### Crystals of two elements compared by elastic constant C33 and shear modulus

This section collects elastic constant C33 and shear modulus for 17 crystals of two elements. The values are results of PET-MAD-S 1.6+D3(BJ) calculations carried out with UPET.

```
crystal	C33 (GPa)	shear modulus (GPa)
AuCl (P4_2/ncm)	16.16	4.2
AuBr (P4_2/ncm)	28.39	8.0
SnSe2 (CdI2 type)	37.94	19.3
ZnTe (wurtzite)	98.68	24.2
AlSb (wurtzite)	108.10	26.9
InP (R-3m)	142.87	28.9
InP (wurtzite)	131.52	29.6
GaSb (wurtzite)	115.86	31.4
ZnS (R3m)	144.61	33.4
BeTe (wurtzite)	128.82	37.2
MoS2 (R3m)	50.43	40.7
PdO2 (CdI2 type)	36.81	46.4
InN (wurtzite)	226.46	54.2
ZrO2 (P4_2/nmc)	302.02	77.5
TaAs (I4_1md)	234.42	99.6
TaP (I4_1md)	257.95	104.0
TaN (I4_1md)	607.46	245.5
```

The shear modulus and the elastic constant C33 tend to rise together: a higher shear modulus usually comes with a higher elastic constant C33. Not every pair follows the rule. For PdO2 the shear modulus is 46.4 GPa and for InP (R-3m) it is 28.9 GPa, yet the elastic constant C33 of PdO2 (36.81 GPa) is lower than that of InP (R-3m) (142.87 GPa). Each step down the group in the series TaN 607.46 GPa, TaP 257.95 GPa, TaAs 234.42 GPa brings a lower value of the elastic constant C33. Of all entries, AuCl shows the lowest elastic constant C33, 16.16 GPa, and TaN the highest, 607.46 GPa. The 3 crystals that contain tantalum have a mean elastic constant C33 of 366.61 GPa, the others one of 112.05 GPa.